Computed density, mean nearest-neighbour distance, maximum zone-centre phonon frequency without LO shift and minimum optical phonon frequency for crystals that contain tin

Below are the density, mean nearest-neighbour distance, maximum zone-centre phonon frequency without LO shift and minimum optical phonon frequency of 14 crystals that contain tin. All values come from calculations with LDA in GPAW 26.7.0.

\begin{tabular}{lrrrr}
\hline
crystal & density (g/cm³) & mean nearest-neighbour distance (Å) & max. phonon at Γ, no LO shift (cm⁻¹) & min. optical phonon at Γ (cm⁻¹) \\
\hline
Ag2Sn (antifluorite) & 8.8 & 2.736 & 161 & 99.4 \\
MgCuPdSn (F-43m) & 8.4 & 2.724 & 249 & 93.8 \\
In2Sn (antifluorite) & 6.7 & 3.037 & 109 & 93.0 \\
SnSiO4 (I4\_1md) & 6.0 & 1.804 & 878 & 147.9 \\
Sn3SeS2 (P-3m1) & 5.8 & 2.862 & 229 & 46.2 \\
Ge7Sn (P3m1) & 5.5 & 2.462 & 285 & 40.3 \\
Si2Ge2SnC (P3m1) & 5.3 & 2.216 & 741 & 64.0 \\
Si2Ge3Sn (I-4m2) & 4.7 & 2.436 & 391 & 59.7 \\
CsSnI2Br (P4/mmm) & 4.7 & 3.171 & 78 & -35.0 \\
Si6SnPb (P-42m) & 4.4 & 2.426 & 455 & 55.1 \\
Mg2SiSnN4 (I-4) & 4.4 & 1.871 & 788 & 230.4 \\
LiAlSn (half-Heusler) & 4.0 & 2.735 & 287 & 265.1 \\
Mg2SnS3 (P-3m1) & 3.8 & 2.631 & 349 & 77.7 \\
Si3Sn (P3m1) & 3.7 & 2.401 & 464 & 66.1 \\
\hline
\end{tabular}

Of all entries, CsSnI2Br shows the largest mean nearest-neighbour distance and SnSiO4 the smallest, with 3.171 Å and 1.804 Å respectively. In general, a higher maximum zone-centre phonon frequency without LO shift goes with a smaller mean nearest-neighbour distance in this table. Compare Sn3SeS2 and Ag2Sn. Although the maximum zone-centre phonon frequency without LO shift of Sn3SeS2 is higher (229 cm⁻¹ against 161 cm⁻¹), its mean nearest-neighbour distance (2.862 Å) is larger than the 2.736 Å of Ag2Sn. Volumes from LDA are usually slightly smaller than measured ones, which makes the densities slightly too high. Negative entries in the phonon table stand for imaginary frequencies. Where one appears, the structure is not stable in the form considered.